Each of the 9 crystals of space group R32 that contain oxygen in the table was calculated with PBEsol in the unnamed code, and the table gives the resulting lattice parameter c and degree of spin polarisation near the Fermi level.

```json
[
  {"crystal": "CuSnO3", "c (Å)": 14.26, "degree of spin polarisation (%)": 96.7},
  {"crystal": "BaLaFe2O6", "c (Å)": 13.32, "degree of spin polarisation (%)": 46.5},
  {"crystal": "AlFeO3", "c (Å)": 13.26, "degree of spin polarisation (%)": 5.9},
  {"crystal": "LaFe2PbO6", "c (Å)": 13.18, "degree of spin polarisation (%)": 51.6},
  {"crystal": "SrLaFe2O6", "c (Å)": 13.12, "degree of spin polarisation (%)": 51.4},
  {"crystal": "LaFe2BiO6", "c (Å)": 13.00, "degree of spin polarisation (%)": 61.8},
  {"crystal": "SrHfTi2O6", "c (Å)": 12.87, "degree of spin polarisation (%)": 29.2},
  {"crystal": "LaLuFe2O6", "c (Å)": 12.80, "degree of spin polarisation (%)": 67.7},
  {"crystal": "SrHfFe2O6", "c (Å)": 12.74, "degree of spin polarisation (%)": 77.2}
]
```

In degree of spin polarisation near the Fermi level, the table spans from AlFeO3, at 5.9 %, up to CuSnO3, at 96.7 %. In this table, degree of spin polarisation near the Fermi level and lattice parameter c show no clear relation to each other.

Calculations of this kind do not show whether all of these crystals can be made, and some of them exist only on paper.